Mean nearest-neighbour distance, density and density of states near the Fermi level of crystals of space group P3m1

This table summarises the mean nearest-neighbour distance, density and density of states near the Fermi level of 12 crystals of space group P3m1. The values are not measured but were calculated with r2SCAN in the unnamed plane-wave code.

```
crystal	mean nearest-neighbour distance (Å)	density (g/cm³)	DOS within 0.2 eV of the Fermi level (states/eV per atom)
AlWN2	1.8940	8.963	0.65
NbWSi2C4	1.9379	6.673	0.32
MgCd2SnO4	2.1251	5.656	0.06
Ti2NbCN2	2.1342	6.257	0.37
MgGeBiN	2.1515	6.081	0.12
TaSi2Ge2C	2.1845	6.490	0.31
V3Al2MoN2	2.1953	5.814	0.68
HfWCN	2.2127	14.415	0.37
Ge3Sn2C	2.2961	5.761	0.09
AlIn2Sb2N	2.3803	5.481	0.16
SiGe3Sn2	2.5205	5.114	0.03
InCuPd2	2.6660	10.225	0.42
```

The density ranges from 5.114 g/cm³ for SiGe3Sn2 to 14.415 g/cm³ for HfWCN. Crystals with a higher density of states near the Fermi level tend, on the whole, to have a higher density as well. V3Al2MoN2 departs from this trend. Its density of states near the Fermi level is higher than that of NbWSi2C4 (0.68 states/eV per atom against 0.32 states/eV per atom), yet its density is lower (5.814 g/cm³ against 6.673 g/cm³). Separating out the 3 crystals that contain tungsten gives a mean density of 10.017 g/cm³ for this group and 6.320 g/cm³ for the others.